# Effective electron mass, band gap and effective hole mass of crystals of three elements

This table gives calculated values of the effective electron mass, band gap and effective hole mass for 13 crystals of three elements. The calculations used PBE as implemented in CP2K 2026.2. The mean atomic mass in the table is not a result of the calculations but follows directly from the chemical formula.

| crystal | electron mass (mₑ) | band gap (eV) | hole mass (mₑ) | mean atomic mass (u) |
|---|---|---|---|---|
| Cd4SeS3 (P-43m) | 0.1 | 0.853 | 0.24 | 78 |
| Zn6Se5S (Cm) | 0.1 | 1.212 | 0.24 | 68 |
| SrPbO3 (Cmcm) | 0.2 | 0.568 | 0.58 | 69 |
| SrCaSn (Pnma) | 0.2 | 0.299 | 0.33 | 82 |
| ZnGe2O5 (Cmcm) | 0.2 | 1.015 | 1.33 | 36 |
| MnZn6O8 (Fm-3m) | 0.2 | 1.168 | 0.90 | 38 |
| LiBiO3 (R-3) | 0.4 | 1.137 | 3.96 | 53 |
| CaMgO2 (R-3m) | 0.4 | 4.060 | 0.91 | 24 |
| LuVS4 (I4_1/amd) | 0.5 | 0.564 | 1.15 | 59 |
| CaSnS3 (R3m) | 0.6 | 0.335 | 1.01 | 51 |
| LiZnF3 (Cmcm) | 0.6 | 4.365 | 2.29 | 26 |
| Li3PO4 (Pmn2_1) | 0.6 | 5.902 | 3.31 | 14 |
| Sc2Sn2Se5 (Cm) | 0.9 | 0.708 | 0.54 | 80 |

On the whole, the crystals whose mean atomic mass is higher are those whose effective hole mass is smaller. One counterexample is LiBiO3, whose mean atomic mass of 53 u is higher than that of CaMgO2 (24 u), although its effective hole mass, 3.96 mₑ, is larger than the 0.91 mₑ of CaMgO2. The same holds for LuVS4 and MnZn6O8: although LuVS4 has a higher mean atomic mass, 59 u compared with 38 u, its effective hole mass (1.15 mₑ) is larger than that of MnZn6O8 (0.90 mₑ). A mean effective hole mass of 3.19 mₑ is found for the 3 crystals that contain lithium, against 0.72 mₑ for all other entries. With PBE, calculated band gaps tend to come out smaller than the measured values.